Computed mean nearest-neighbour distance and electron affinity of selected films that contain selenium

For 9 films that contain selenium, the mean nearest-neighbour distance and electron affinity were calculated with PBE using GPAW. The results are given in the table.

| crystal | crystal structure | film | mean nearest-neighbour distance (Å) | electron affinity (eV) |
|---|---|---|---|---|
| Cs2Se3(100) | Cmc2_1 | 16.2 Å | 2.8826 | 3.521 |
| LiGaSe2(11-20) | R3m | 4.1 Å | 2.3681 | 3.683 |
| GaCuSeS(11-20) | P3m1 | 3.9 Å | 2.3014 | 3.762 |
| ZnSe(11-20) | – | 8 Å, Se at the surface | 2.4222 | 3.794 |
| SnPb2SeS2(11-20) | P3m1 | 6.4 Å | 2.6545 | 3.835 |
| GaAgSe2(110) | I-42d | 6.4 Å | 2.4495 | 4.116 |
| CdSe(10-10) | – | 8 Å, Se at the surface | 2.6023 | 4.380 |
| ZnHg2SeS2(11-20) | P3m1 | 8.3 Å | 2.4493 | 4.658 |
| In2CdSe4(101) | I-42m | 10.6 Å | 2.5679 | 4.741 |

Sorting the crystals by mean nearest-neighbour distance does not produce any clear ordering in electron affinity.